Using the unnamed code with HSE06, we calculated the band gap, lattice parameter b and volume per atom of 8 crystals of space group Pm that contain nitrogen, and the results are collected in the table.

```
crystal     band gap (eV)  b (Å)  volume per atom (Å³)
Ta2VCN2               0.0  2.834                  10.7
Ta2WCN2               0.0  2.878                  11.2
Ta2RuCN2              0.0  2.926                  11.2
Si5SnN8               4.6  2.983                  11.3
Ta2NbCN2              0.0  2.917                  11.5
Si2Ge3SnN8            3.8  3.070                  12.3
SiGe4SnN8             3.4  3.104                  12.6
Ge5SnN8               3.1  3.134                  13.0
```

Among all entries, Ge5SnN8 shows the largest lattice parameter b (3.134 Å) and Ta2VCN2 the smallest (2.834 Å). Crystals with a larger volume per atom mostly have a larger lattice parameter b as well, though not without exceptions. For Ta2NbCN2 (volume per atom 11.5 Å³, lattice parameter b 2.917 Å) and Ta2RuCN2 (volume per atom 11.2 Å³, lattice parameter b 2.926 Å), the tendency fails: the larger volume per atom belongs to Ta2NbCN2, yet its lattice parameter b is smaller. The 3 crystals that contain germanium have a mean lattice parameter b of 3.103 Å, the others one of 2.908 Å.